Calculations with MACE-MPA-0 in MACE gave the maximum shift of a host atom and outward shift of the neighbours of the 9 point defects in crystals that contain tellurium listed here.

| crystal | crystal structure | defect | max. shift of a host atom (Å) | mean outward shift of neighbours (Å) |
|---|---|---|---|---|
| Sb2Te3 | Immm | Te vacancy (site 1 of 4), cell of 29 atoms | 1.7 | -0.74 |
| Cd2HgTe3 | I-4m2 | Hg vacancy, cell of 29 atoms | 0.2 | -0.20 |
| Zn4Te3Se | R3m | Zn vacancy (site 4 of 4), cell of 31 atoms | 0.2 | -0.17 |
| BiSb3Te2Se4 | – | Sb vacancy (site 1 of 3), sheet, cell of 19 atoms | 0.2 | 0.00 |
| InSb3Te3Se3 | – | Te-on-Se antisite (site 1 of 3), sheet, cell of 20 atoms | 0.1 | 0.04 |
| GeSb2Te4 | R-3m | Te vacancy (next to 3 Ge and 3 Te), cell of 27 atoms | 0.1 | 0.05 |
| ZnCd3Te2Se2 | P3m1 | Te-on-Se antisite (next to 3 Cd and 1 Zn), cell of 32 atoms | 0.1 | 0.12 |
| HfTeS | – | Te vacancy, sheet, cell of 35 atoms | 0.3 | 0.28 |
| Be4TeO7 | F-43m | O vacancy (4-fold site), cell of 47 atoms | 0.3 | 0.30 |

At 0.30 Å, the O vacancy in Be4TeO7 showed the largest outward shift of the neighbours of the table. The Te vacancy in Sb2Te3 showed the smallest outward shift of the neighbours, at -0.74 Å. The maximum shift of a host atom showed no clear dependence on outward shift of the neighbours across the table.